The following table gives transverse speed of sound, shear modulus and Poisson's ratio for 13 crystals of space group C2/m. These are calculated values, obtained with UPET 0.3.1 at the PET-OMat-S level.

| crystal | transverse speed of sound (km/s) | shear modulus (GPa) | Poisson's ratio |
|---|---|---|---|
| Co2Cu | 2.904 | 75.83 | 0.31 |
| MgAs2O6 | 2.961 | 33.33 | 0.25 |
| Sr2CaMgCu4As4 | 2.593 | 35.88 | 0.26 |
| MnFe2Co2 | 3.192 | 83.11 | 0.25 |
| Hf2TiNbO8 | 3.579 | 91.43 | 0.31 |
| Mg | 3.152 | 17.65 | 0.25 |
| Co3AuSn4 | 1.947 | 36.02 | 0.35 |
| Zr2HfSn3N8 | 3.565 | 91.35 | 0.27 |
| FePd3 | 2.564 | 72.94 | 0.28 |
| In2NiAg | 1.833 | 27.08 | 0.34 |
| TaMnO4 | 3.034 | 57.46 | 0.33 |
| ZrHf2WC4 | 3.920 | 180.91 | 0.21 |
| Ti3NbMn4 | 3.036 | 64.29 | 0.33 |

ZrHf2WC4 shows the highest shear modulus in the table, at 180.91 GPa, whilst Mg shows the lowest, at 17.65 GPa. On the whole, crystals with a higher shear modulus also have a higher transverse speed of sound. This does not hold for every pair. FePd3 has the higher shear modulus (72.94 GPa against 17.65 GPa for Mg), yet its transverse speed of sound is lower: 2.564 km/s against 3.152 km/s. Averaged over the 3 crystals that contain hafnium, the shear modulus is 121.23 GPa. For the others the mean is 50.36 GPa.